**The maximum atomic spin moment and Fermi velocity of crystals of space group P4/mmm**

Each of the 11 crystals of space group P4/mmm in this table comes with its maximum atomic spin moment and Fermi velocity, as calculated with RPBE in SIESTA 5.4.2. These calculations start from structures that had already been relaxed with another method, PBE.

```
crystal  max. spin moment of an atom (μB)  mean Fermi velocity (×10⁵ m/s)
Al2CoCu                             0.527                            6.03
Fe2CoPd                             2.908                            3.73
CoPt                                1.917                            3.69
NiPt                                0.789                            3.25
FePt                                2.998                            5.09
Ti2MnCo                             0.353                            2.71
ZrCrRu2                             2.498                            2.50
CoNiPd2                             2.027                            2.15
VMoN2                               1.031                            3.57
Al2CoPt                             0.777                            6.91
NiAu2Pd                             0.485                            2.75
```

FePt has the largest maximum atomic spin moment in the table, at 2.998 μB, and Ti2MnCo the smallest, at 0.353 μB. Knowing the maximum atomic spin moment of a crystal here tells you little about its Fermi velocity. With 0.789 μB and 0.777 μB, NiPt and Al2CoPt are almost twins in maximum atomic spin moment. Their Fermi velocity is another matter: 3.25 ×10⁵ m/s for NiPt, 6.91 ×10⁵ m/s for Al2CoPt.